Minimum direct gaps across crystals that contain gallium

Below you'll find minimum direct gaps for 9 crystals that contain gallium. These are calculated values (LDA, run in FLEUR). Before these calculations, the structures had been relaxed with PBE, which is another method. The mean atomic mass is taken from the formula, not from any of the calculations.

| crystal | structure | mean atomic mass (u) | minimum direct gap (eV) |
|---|---|---|---|
| AlGaO3 | R-3 | 29 | 3.827 |
| Ga2O3 | C2/m | 37 | 1.884 |
| YGa4N5 | R-3m | 44 | 0.521 |
| AlGaCu2S4 | P-3m1 | 44 | 0.897 |
| Ga4InN5 | R3m | 46 | 0.539 |
| Ga2AsP | P3m1 | 61 | 0.510 |
| GaAuO3 | C2/c | 63 | 1.544 |
| GaIn2P3 | P3m1 | 65 | 0.237 |
| Ga3SbP2 | Imm2 | 65 | 0.236 |

Crystals with a larger minimum direct gap mostly have a lower mean atomic mass, though not in every case. A case that breaks the pattern is GaAuO3. Its minimum direct gap is larger than that of YGa4N5 (1.544 eV vs. 0.521 eV), and still its mean atomic mass is higher, 63 u against 44 u for YGa4N5.